For 7 point defects in crystals that contain silicon, the table gives the substitution energy and change in volume per atom as calculated with rVV10. The calculations were run in the unnamed code.

```
crystal   crystal structure                      defect  substitution energy (eV)  change in volume (%)
SiTe2             CdI2 type  Cu-doped, cell of 27 atoms                     -0.09                -1.811
CuSiO3                 Pmma  Li-doped, cell of 40 atoms                     -2.43                -1.351
SiBi4Te7              P-3m1  Sn-doped, cell of 48 atoms                      0.07                -0.423
SiSe2                  Ibam   V-doped, cell of 36 atoms                     -0.25                -0.221
MgSiTe3                 R3m  Ge-doped, cell of 35 atoms                     -0.34                 0.529
SiS2              CdI2 type  Nb-doped, cell of 27 atoms                     -0.50                 2.562
NiSi2              fluorite  Mg-doped, cell of 48 atoms                      3.14                 3.132
```

The change in volume per atom ranges from -1.811 % for Cu-doped SiTe2 to 3.132 % for Mg-doped NiSi2. Knowing the change in volume per atom of one of these crystals doesn't tell you much about its substitution energy. Taking the 3 crystals that contain tellurium on their own, their change in volume per atom averages -0.568 %, against 1.030 % for the rest.